## Screening results: maximum atomic spin moment and change in volume per atom for point defects in crystals that contain manganese

For this screening we calculated the maximum atomic spin moment and change in volume per atom of 18 point defects in crystals that contain manganese using PBEsol as implemented in Quantum ESPRESSO 7.5, and the results are collected in the table.

```
crystal   crystal structure                      defect  max. spin moment of an atom (μB)  change in volume (%)
Mn3AlC                Pm-3m                       25% B                              1.21                 1.590
MnFe2             CdI2 type                    11.1% Al                              1.42                 1.673
MnB2                 P6/mmm  Cr-doped, cell of 24 atoms                              2.13                 0.173
Li2MnN2               P-3m1   C-doped, cell of 45 atoms                              2.46                 0.452
MnBe2Co             Heusler  Ni-doped, cell of 32 atoms                              2.47                 0.201
MgMnS3                  R-3   V-doped, cell of 30 atoms                              2.56                 0.432
MnZn              CsCl type                    12.5% Ni                              2.81                -1.412
MnCo2Ge             Heusler                       25% V                              3.01                 0.810
Li2MnF5                C2/c  Pt-doped, cell of 32 atoms                              3.14                 2.026
MnAlNi2             Heusler                    12.5% Cr                              3.18                 0.075
MnFe2Ni9               Cmmm                    11.1% Ag                              3.35                 5.331
Mn2CrO4                C2/c  Cl-doped, cell of 28 atoms                              3.64                 3.973
TiMnO3                  R-3   V-doped, cell of 40 atoms                              3.81                -0.692
MnAu              CsCl type  Cr-doped, cell of 32 atoms                              3.82                -0.660
MnTe              NiAs type  Al-doped, cell of 36 atoms                              3.91                 1.242
MnGeO3                  R-3  Sb-doped, cell of 40 atoms                              3.93                 2.662
MnSO4                  Cmcm                     4.17% N                              3.98                -1.883
ZrMnF6                Fm-3m  In-doped, cell of 32 atoms                              3.99                -2.649
```

In-doped ZrMnF6 stands out with the largest maximum atomic spin moment in the table (3.99 μB), and Mn3AlC with 25% B has the smallest maximum atomic spin moment (1.21 μB). Across this set, knowing the change in volume per atom of a crystal says little about its maximum atomic spin moment. Splitting the table helps here: crystals that contain oxygen (4 of them) average 3.84 μB in maximum atomic spin moment, the remaining ones 2.82 μB.